The data set covers 11 crystals that contain sulfur. For each of them the minimum optical phonon frequency and formation energy were calculated in MACE with MACE-MPA-0, and the results are listed in the table.

```
crystal             min. optical phonon at Γ (cm⁻¹)  formation energy (eV/atom)
In2CS (P3m1)                                     51                      0.2945
CuPS2 (R3m)                                    -232                     -0.0151
Cu3BiS4 (P-43m)                                  53                     -0.2156
Pb4TeSeS2 (I-4m2)                               -60                     -0.4874
MgAgAsS3 (Cc)                                    43                     -0.5293
Pb2SeS (Pmn2_1)                                  25                     -0.5560
Cd5PbSe4S2 (Cm)                                  11                     -0.5785
TaNbAg2S6 (Pmc2_1)                               17                     -0.6220
MgMnSeS (R3m)                                    98                     -0.8799
CsCuH4SO5 (Cm)                                  -68                     -1.2636
BaHf2PbS6 (P4/mmm)                              -89                     -1.3704
```

Among the crystals listed, the highest formation energy belongs to In2CS (0.2945 eV/atom) and the lowest formation energy to BaHf2PbS6 (-1.3704 eV/atom). The formation energies do not follow the minimum optical phonon frequencies in any clear way across this set.

Some frequencies in the phonon tables are listed as negative numbers. These represent imaginary frequencies, which indicate that the structure is not stable in this form. Calculations of this kind do not show whether all of these crystals can actually be made, and some of them exist only on paper.